The table lists the ionisation energy and band gap of 8 films that contain gallium, calculated with revPBE in SIESTA 5.4.2. All structures were relaxed with PBE before these calculations.

| crystal | crystal structure | film | ionisation energy (eV) | band gap (eV) |
|---|---|---|---|---|
| AlGaO3(100) | C2/m | 15.7 Å | 6.8 | 2.6 |
| Al4GaAs2P3(100) | Imm2 | 4.0 Å | 5.6 | 2.2 |
| Al2Ga3P5(11-20) | R3m | 3.9 Å | 5.6 | 2.1 |
| GaN(10-10) | wurtzite | 11.2 Å | 5.4 | 1.6 |
| Ga3AsP2(010) | Imm2 | 17.8 Å | 5.0 | 1.1 |
| Ga2SbAs(11-20) | R3m | 6.3 Å | 4.6 | 0.2 |
| Ga5Sb4As(100) | I-4m2 | 6.5 Å | 4.4 | 0.2 |
| BaCaGa4P4(11-20) | P-3m1 | 7.9 Å | 2.9 | 0.2 |

Crystals with a higher ionisation energy mostly have a larger band gap as well. Of the crystals, 3 contain aluminium. Their mean band gap is 2.3 eV, compared with 0.7 eV for the rest.